### Formation energy and volume per atom across crystals of space group P6_3/mmc

The table below lists the formation energy and volume per atom of 8 crystals of space group P6_3/mmc, all calculated with PW91 in VASP. Keep in mind that PW91 tends to overestimate volumes a little, which makes the densities slightly too low.

| crystal | formation energy (eV/atom) | volume per atom (Å³) |
|---|---|---|
| ScInSe3 | -0.98 | 27.41 |
| Nb2Al | -0.20 | 17.32 |
| ZrPt3 | -1.03 | 16.69 |
| ZrIr3 | -0.71 | 15.96 |
| MgNb2 | 0.32 | 18.41 |
| PdIrGe | -0.07 | 15.02 |
| ScInO3 | -2.58 | 13.20 |
| MoB2 | -0.43 | 9.22 |

At the top end for volume per atom is ScInSe3 with 27.41 Å³. At the bottom is MoB2 with 9.22 Å³. I don't see any clear relation between the formation energy and the volume per atom in this table.